## Computed density and minimum direct gap for crystals of two elements

This table collects WC results for the density and minimum direct gap of 16 crystals of two elements. I performed the calculations with SIESTA. I list the mean atomic mass for reference. It follows from the chemical formula rather than from the calculations.

```
crystal     structure  density (g/cm³)  mean atomic mass (u)  minimum direct gap (eV)
ZnSe         P4_2/mnm            4.931                  72.2                      1.4
YF3             Fm-3m            5.796                  36.5                      6.1
TiO2           rutile            4.253                  26.6                      1.8
GaN              R-3m            5.755                  41.9                      1.2
Cu2Se           Pn-3m            4.851                  68.7                      1.6
HfC       zinc blende           10.116                  95.3                      0.2
KH          rock salt            1.501                  20.1                      3.3
Na2Se    antifluorite            2.644                  41.7                      2.1
MgO       zinc blende            2.740                  20.2                      3.3
BN          rock salt            3.846                  12.4                      5.8
ZnO          P4_2/mnm            5.472                  40.7                      0.9
Sc2O3            C2/m            3.847                  27.6                      3.9
ZrO2             I4/m            4.788                  41.1                      4.2
Si7Ge            R-3m            2.696                  33.7                      1.0
SrO2           I4/mmm            4.799                  39.9                      2.8
Li2O            Pn-3m            1.369                  10.0                      3.1
```

HfC shows the highest density in the table, 10.116 g/cm³, while Li2O shows the lowest, 1.369 g/cm³. As a rule, though not without exceptions, the crystals with a higher density are also those whose mean atomic mass is higher. An exception is found for TiO2 and Na2Se: the density of TiO2 is higher (4.253 g/cm³ against 2.644 g/cm³), yet its mean atomic mass is lower (26.6 u against 41.7 u). I find Na2Se less dense than TiO2 despite its heavier atoms. The reason is the volume per atom, 26.160 Å³ for Na2Se against 10.393 Å³ for TiO2, since density is the mean atomic mass divided by that volume. YF3 is a further exception: its density is higher than that of Cu2Se (5.796 g/cm³ against 4.851 g/cm³), yet its mean atomic mass is lower than that of Cu2Se (36.5 u against 68.7 u). The atoms of Cu2Se occupy more room than those of YF3 (23.515 Å³ against 10.451 Å³ per atom). Because density is the mean atomic mass divided by the volume per atom, this is why Cu2Se is less dense, in spite of its heavier atoms.